# Defect formation energy, maximum shift of a host atom, outward shift of the neighbours and density of states near the Fermi level computed for calcium vacancies

Values of defect formation energy, maximum shift of a host atom, outward shift of the neighbours and density of states near the Fermi level for 8 calcium vacancies follow. They were calculated with r2SCAN in the unnamed code.

| crystal | crystal structure | defect | defect formation energy (eV) | max. shift of a host atom (Å) | mean outward shift of neighbours (Å) | DOS within 0.4 eV of the Fermi level (states/eV per atom) |
|---|---|---|---|---|---|---|
| CaAg | CsCl type | Ca vacancy, cell of 31 atoms | 1.8 | 0.17 | 0.2 | 0.600 |
| CaCuO2 | P4/mmm | Ca vacancy, cell of 31 atoms | 7.4 | 0.14 | 0.1 | 0.257 |
| CaAl2Ni3 | P6/mmm | Ca vacancy, cell of 35 atoms | 2.4 | 1.25 | 0.0 | 0.461 |
| CaCuP | P6_3/mmc | Ca vacancy, cell of 23 atoms | 3.7 | 0.08 | 0.0 | 0.201 |
| SrCaCu2P2 | P-3m1 | Ca vacancy, cell of 23 atoms | 3.8 | 0.09 | 0.0 | 0.208 |
| Ca2Al7Cu | P4mm | Ca vacancy (next to 16 Al), cell of 39 atoms | 2.7 | 0.10 | 0.0 | 0.280 |
| CaAu5 | F-43m | Ca vacancy, cell of 23 atoms | 3.3 | 0.36 | 0.0 | 0.219 |
| Ca2Al3As3 | P4mm | Ca vacancy (next to 8 Al and 4 As), cell of 31 atoms | 1.4 | 0.35 | -0.2 | 0.289 |

- Crystals with a higher defect formation energy mostly have a lower density of states near the Fermi level.
- The Ca vacancy in CaCuO2 is an exception: its defect formation energy is higher than that of the Ca vacancy in CaCuP (7.4 eV against 3.7 eV), yet its density of states near the Fermi level is higher (0.257 states/eV per atom against 0.201 states/eV per atom).
- The 4 crystals that contain copper have a mean defect formation energy of 4.4 eV, the others one of 2.2 eV.

The energies given are for neutral defects, taking the pure elements as the source and sink of atoms.